Distance to the site's neighbours, change in volume per atom and gap between filled and empty levels of point defects in crystals that contain oxygen

The distance to the site's neighbours, change in volume per atom and gap between filled and empty levels of 10 point defects in crystals that contain oxygen follow. They were calculated with the unnamed plane-wave code, using HSE06.

| crystal | crystal structure | defect | mean distance to neighbours (Å) | change in volume (%) | gap between filled and empty levels (eV) |
|---|---|---|---|---|---|
| SiO2 | P4_12_12 | C-doped, cell of 48 atoms | 1.3840 | -6.9 | 7.4 |
| ZrO2 | P4_2/nmc | Ba-doped, cell of 48 atoms | 2.5687 | 3.7 | 5.4 |
| NbAlO4 | C2/m | 16.7% Ga | 1.9712 | 1.0 | 5.2 |
| BaGeB2O6 | R-3 | 25% Al | 1.7636 | 4.2 | 5.1 |
| Ca2SnO4 | Pbam | Pb-doped, cell of 28 atoms | 2.1842 | 1.4 | 3.8 |
| CaGe2O5 | P-1 | 5% Se | 2.3508 | 4.7 | 3.7 |
| TaNO | P2_1/c | P-doped, cell of 48 atoms | 2.3645 | 2.3 | 2.2 |
| SnO2 | rutile | 6.25% Se | 2.4476 | 6.1 | 1.5 |
| SrSc2O4 | Cmcm | K-doped, cell of 42 atoms | 2.5999 | 0.7 | 1.0 |
| Bi2SeO2 | I4/mmm | 12.5% Te | 3.5730 | 1.2 | 0.9 |

The change in volume per atom ranges from -6.9 % for C-doped SiO2 to 6.1 % for SnO2 with 6.25% Se. In this table the change in volume per atom and the gap between filled and empty levels show no clear relation.